## Transverse speed of sound, Young's modulus and lattice parameter c computed for a set of crystals of space group P6_422

Calculations with r2SCAN in the unnamed code gave the transverse speed of sound, Young's modulus and lattice parameter c of the 6 crystals of space group P6_422 listed here.

| crystal | transverse speed of sound (km/s) | Young's modulus (GPa) | c (Å) |
|---|---|---|---|
| WSi2 | 4.08 | 403.9 | 6.610 |
| VSi2 | 5.86 | 379.5 | 6.320 |
| TaSi2 | 4.15 | 371.8 | 6.554 |
| NbSi2 | 5.18 | 357.5 | 6.579 |
| WSn2 | 2.54 | 197.6 | 7.477 |
| WPb2 | 1.56 | 97.5 | 7.564 |

As a tendency, the Young's modulus was lower for crystals with a larger lattice parameter c. WSi2 was an exception when compared with TaSi2. Its lattice parameter c was larger, 6.610 Å against 6.554 Å, and yet its Young's modulus was higher, 403.9 GPa against 371.8 GPa. The highest Young's modulus was found for WSi2, at 403.9 GPa. The lowest Young's modulus belonged to WPb2, at 97.5 GPa.